## Minimum direct gaps of crystals that contain magnesium

Let us work through a set of 11 crystals that contain magnesium. Their minimum direct gaps were calculated with VASP 6.6.1 at the G0W0@PBEsol level and are listed below. Before these calculations, the crystal structures had been relaxed with PBEsol. Unlike the other columns, the mean atomic mass was not calculated with the method above but worked out from the formula.

| crystal | mean atomic mass (u) | minimum direct gap (eV) |
|---|---|---|
| MgZrB2O6 (R-3) | 23 | 6.90 |
| Mg2HfTiO6 (R3) | 37 | 6.11 |
| MgO (wurtzite) | 20 | 5.68 |
| MgS (P6_3mc) | 28 | 5.01 |
| MgSe (zinc blende) | 52 | 4.06 |
| CaMgSO (R3m) | 28 | 3.78 |
| Mg4TeSe3 (P3m1) | 58 | 2.91 |
| MgZnTeSe (Pmm2) | 74 | 2.25 |
| MgCdTe2 (P3m1) | 98 | 2.18 |
| MgGeN2 (R3m) | 31 | 1.34 |
| MgCdHgTe3 (P3m1) | 120 | 0.81 |

Reading down the minimum direct gap column, MgZrB2O6 has the largest value at 6.90 eV, and MgCdHgTe3 has the smallest at 0.81 eV. Comparing the columns, crystals with a larger minimum direct gap mostly have a lower mean atomic mass. Compare Mg4TeSe3 and MgGeN2. Mg4TeSe3 has the larger minimum direct gap, 2.91 eV against 1.34 eV. But its mean atomic mass, 58 u, is higher than the 31 u of MgGeN2.